The mean nearest-neighbour distance and Young's modulus of crystals of space group P-6

The table below lists the mean nearest-neighbour distance and Young's modulus of 17 crystals of space group P-6, all calculated with PET-OMat-S in UPET.

```json
[
  {"crystal": "TiCrN2", "mean nearest-neighbour distance (Å)": 1.9843, "Young's modulus (GPa)": 302},
  {"crystal": "Ti3Cr2MoN6", "mean nearest-neighbour distance (Å)": 1.9990, "Young's modulus (GPa)": 308},
  {"crystal": "TaCrC2", "mean nearest-neighbour distance (Å)": 2.0096, "Young's modulus (GPa)": 270},
  {"crystal": "HfCrN2", "mean nearest-neighbour distance (Å)": 2.0106, "Young's modulus (GPa)": 272},
  {"crystal": "VMo2N3", "mean nearest-neighbour distance (Å)": 2.0174, "Young's modulus (GPa)": 247},
  {"crystal": "VW2N3", "mean nearest-neighbour distance (Å)": 2.0280, "Young's modulus (GPa)": 274},
  {"crystal": "HfTi5O6", "mean nearest-neighbour distance (Å)": 2.0438, "Young's modulus (GPa)": 350},
  {"crystal": "Ta2Nb2CrWN6", "mean nearest-neighbour distance (Å)": 2.0645, "Young's modulus (GPa)": 325},
  {"crystal": "Co6SiGe2", "mean nearest-neighbour distance (Å)": 2.3787, "Young's modulus (GPa)": 220},
  {"crystal": "Ni3Pt3Si2Ge", "mean nearest-neighbour distance (Å)": 2.3866, "Young's modulus (GPa)": 149},
  {"crystal": "Ti3Co3SiGe2", "mean nearest-neighbour distance (Å)": 2.4232, "Young's modulus (GPa)": 208},
  {"crystal": "AlPd6BBi", "mean nearest-neighbour distance (Å)": 2.4292, "Young's modulus (GPa)": 84},
  {"crystal": "Pd3W3Si2Ge", "mean nearest-neighbour distance (Å)": 2.4749, "Young's modulus (GPa)": 220},
  {"crystal": "Ru3Mo3SiGe2", "mean nearest-neighbour distance (Å)": 2.4823, "Young's modulus (GPa)": 211},
  {"crystal": "Hf3Zn2Ga3Co", "mean nearest-neighbour distance (Å)": 2.5787, "Young's modulus (GPa)": 94},
  {"crystal": "Ca3Ag3SbP2", "mean nearest-neighbour distance (Å)": 2.8296, "Young's modulus (GPa)": 83},
  {"crystal": "La3Mg3Ga2Tl", "mean nearest-neighbour distance (Å)": 3.0617, "Young's modulus (GPa)": 71}
]
```

Of all the crystals in the table, La3Mg3Ga2Tl has the largest mean nearest-neighbour distance, 3.0617 Å, and TiCrN2 the smallest, 1.9843 Å. As a broad tendency, the crystals with the higher Young's modulus are those with the smaller mean nearest-neighbour distance, but the tendency admits exceptions. Compare Ta2Nb2CrWN6 with TaCrC2. The Young's modulus is 325 GPa for Ta2Nb2CrWN6 and 270 GPa for TaCrC2, so that of Ta2Nb2CrWN6 is higher. Even so, the mean nearest-neighbour distance of Ta2Nb2CrWN6, 2.0645 Å, is larger than that of TaCrC2, 2.0096 Å.